The table lists the density and lattice parameter c of 6 crystals of space group Pmma, calculated with rev-vdW-DF2 in Quantum ESPRESSO 7.5. The mean atomic mass followed from the formula and was not part of the calculated results.

```
crystal	density (g/cm³)	mean atomic mass (u)	c (Å)
ZnGeO2	4.55	42.50	4.30
AlPN2	3.02	21.49	4.97
WMoS4	6.29	68.01	5.49
GaAlN2	3.36	31.18	5.51
WMoSe4	8.00	99.28	5.72
WMoTe4	8.53	131.70	6.15
```

As a tendency, the density was higher for crystals with a larger lattice parameter c. One exception was AlPN2: its lattice parameter c was larger than that of ZnGeO2 (4.97 Å against 4.30 Å), yet its density was lower (3.02 g/cm³ against 4.55 g/cm³).